# Table of minimum optical phonon frequency and Debye temperature for crystals with the fluorite structure

Recorded below are the minimum optical phonon frequency and Debye temperature of 6 crystals with the fluorite structure. Every value was calculated with PBE using the unnamed plane-wave code.

| crystal | min. optical phonon at Γ (cm⁻¹) | elastic Debye temperature (K) |
|---|---|---|
| CoSi2 | 324.05 | 521.00 |
| PbF2 | 94.27 | 220.98 |
| HfO2 | 216.35 | 481.94 |
| CdF2 | 193.05 | 292.64 |
| BaF2 | 163.84 | 272.92 |
| NiSi2 | 296.54 | 448.39 |

The Debye temperature and the minimum optical phonon frequency broadly go together: crystals whose Debye temperature is higher mostly have a higher minimum optical phonon frequency. The tendency fails for HfO2 relative to NiSi2: the Debye temperature is higher for HfO2 (481.94 K, as against 448.39 K), whereas the minimum optical phonon frequency is lower (216.35 cm⁻¹, as against 296.54 cm⁻¹). The 3 crystals that contain fluorine have a mean minimum optical phonon frequency of 150.39 cm⁻¹, the remainder one of 278.98 cm⁻¹. The highest minimum optical phonon frequency belongs to CoSi2 (324.05 cm⁻¹) and the lowest to PbF2 (94.27 cm⁻¹).